Calculated band gaps for crystals that contain cadmium

Calculations with WC in FLEUR MaX-R8.1 gave the band gaps for 9 crystals that contain cadmium, which are tabulated below. The crystal structures had been relaxed with PBEsol before these calculations. Unlike the other columns, the mean atomic mass was derived from the formula rather than calculated.

| crystal | mean atomic mass (u) | band gap (eV) |
|---|---|---|
| ZnCdCu2Ag2 (Imm2) | 87 | 0.00 |
| Cd2AsI (R3m) | 107 | 0.00 |
| HgCdTe2 (P3m1) | 142 | 0.00 |
| HfCd (P4/nmm) | 145 | 0.00 |
| MgCdHgTe3 (P3m1) | 120 | 0.27 |
| Cd4Te2SeS (Pmm2) | 102 | 0.38 |
| Be2CdHgS4 (P3m1) | 57 | 0.86 |
| MgCd2S3 (I-4m2) | 58 | 1.61 |
| Mg3CdSeS3 (Pmm2) | 45 | 1.95 |

For the 4 crystals that contain sulfur, the mean band gap came to 1.20 eV. For the remaining crystals it came to 0.05 eV. Across the table, the band gap mostly decreased where the mean atomic mass increased. The comparison of MgCdHgTe3 with ZnCdCu2Ag2 ran counter to this: a mean atomic mass of 120 u against 87 u came with a band gap of 0.27 eV against 0.00 eV, so the band gap of MgCdHgTe3 was larger.